For each of 10 crystals of three elements, the following table gives the elastic constant C12, longitudinal speed of sound and maximum zone-centre phonon frequency without LO shift as calculated with PET-OMat-S in UPET.

\begin{tabular}{lrrrr}
\hline
crystal & structure & C12 (GPa) & longitudinal speed of sound (km/s) & max. phonon at Γ, no LO shift (cm⁻¹) \\
\hline
TaMoN2 & P3m1 & 191.3 & 5.49 & 660.8 \\
NbCrC2 & P-6m2 & 151.0 & 8.77 & 695.3 \\
CrFe3O6 & R3 & 146.0 & 7.87 & 637.6 \\
Ti2CuMo & P4/mmm & 128.2 & 5.20 & 283.4 \\
TiNbCo4 & R-3m & 124.6 & 6.29 & 359.4 \\
BaPt2B2 & I4/mmm & 99.3 & 4.16 & 751.2 \\
HfTaSi2 & R-3m & 93.2 & 4.58 & 389.5 \\
FeNi4S8 & R-3m & 55.2 & 4.71 & 343.8 \\
Lu2Ga8Cu & P4/mmm & 36.3 & 3.80 & 209.0 \\
KGeI3 & cubic perovskite & 11.0 & 3.02 & 62.1 \\
\hline
\end{tabular}

Across the table, the maximum zone-centre phonon frequency without LO shift ranges from 62.1 cm⁻¹ for KGeI3 to 751.2 cm⁻¹ for BaPt2B2. Moving to entries with a higher elastic constant C12, one usually finds that the maximum zone-centre phonon frequency without LO shift is higher as well. This does not hold for CrFe3O6 compared with BaPt2B2. With a higher elastic constant C12, 146.0 GPa versus 99.3 GPa, CrFe3O6 nonetheless has a lower maximum zone-centre phonon frequency without LO shift, 637.6 cm⁻¹ versus 751.2 cm⁻¹.